Calculated substitution energy, distance to the site's neighbours and change in volume per atom of point defects in crystals that contain selenium

Listed below are the substitution energy, distance to the site's neighbours and change in volume per atom of 15 point defects in crystals that contain selenium, as obtained from calculations at the PBEsol level with the unnamed plane-wave code.

| crystal | crystal structure | defect | substitution energy (eV) | mean distance to neighbours (Å) | change in volume (%) |
|---|---|---|---|---|---|
| MgCd2Se3 | Cmc2_1 | Sb-doped, cell of 24 atoms | 3.7 | 2.839 | 2.2 |
| Cd4Hg2SeS5 | Cm | Te-doped, cell of 36 atoms | 0.6 | 2.758 | 1.8 |
| Ti3Se4 | P6_3/m | Zr-doped, cell of 28 atoms | -0.2 | 2.646 | 1.7 |
| Mg2CdSeS2 | Cmc2_1 | Sb-doped, cell of 36 atoms | 4.0 | 2.771 | 1.5 |
| Nb3Se4 | P6_3/m | Te-doped, cell of 42 atoms | 1.3 | 2.774 | 1.4 |
| Ag2HgSnSe2S2 | C2 | Te-doped, cell of 32 atoms | 0.3 | 2.756 | 1.1 |
| CdSe | rock salt | Hg-doped, cell of 32 atoms | 0.7 | 2.851 | 1.0 |
| CuAg2PSe4 | I-4 | Ge-doped, cell of 40 atoms | -0.5 | 2.392 | 0.6 |
| Sn2PbSe2S | P3m1 | Sb-doped, cell of 24 atoms | 1.3 | 2.871 | 0.5 |
| Ga2Se3 | Cc | Cd-doped, cell of 50 atoms | 0.9 | 2.617 | 0.4 |
| Zn5HgSeS5 | P3m1 | P-doped, cell of 48 atoms | 2.2 | 2.298 | 0.0 |
| Sc2Ge2Te4Se | Cm | Zn-doped, cell of 36 atoms | 2.9 | 2.897 | -0.2 |
| HgSe | R3m | P-doped, −1.2% biaxial strain in the (111) plane, cell of 32 atoms | 1.0 | 2.443 | -0.8 |
| SnPbSe2 | P1 | Au-doped, cell of 24 atoms | 1.7 | 2.917 | -1.5 |
| NiCu2SnSe4 | I-4 | Ga-doped, cell of 32 atoms | -0.5 | 2.444 | -1.6 |

Taken across the table, change in volume per atom and distance to the site's neighbours vary without any evident pattern between them. The defects are neutral, and their energies refer to atoms exchanged with the pure elements.